# Table of mean nearest-neighbour distance and formation energy for crystals that contain palladium

Each row gives one of 12 crystals that contain palladium, with the mean nearest-neighbour distance and formation energy calculated with LDA in SIESTA 5.4.2.

```
crystal	structure	mean nearest-neighbour distance (Å)	formation energy (eV/atom)
PdPtTe2	C2/m	2.61	-0.230
In2Pd	antifluorite	2.73	-0.391
PdSe2	Pbca	2.54	-0.306
PdPbO2	Imma	2.09	-1.093
Al2Pd	antifluorite	2.54	-0.584
NiPd2IrSi4	Pm	2.36	-0.620
FePdB2	Pmc2_1	1.96	-0.228
Pd4Si3Ge	Pm	2.43	-0.566
CuPd2Sb	P3m1	2.60	0.168
PdPt3Te4	Cm	2.61	-0.209
Y3Al3NiPd2	P-6	2.69	-0.802
PdIrGe2	P2_1	2.57	-0.256
```

CuPd2Sb has the highest formation energy in the table (0.168 eV/atom). The lowest belongs to PdPbO2 (-1.093 eV/atom). No clear link between the mean nearest-neighbour distance and the formation energy appears in these data.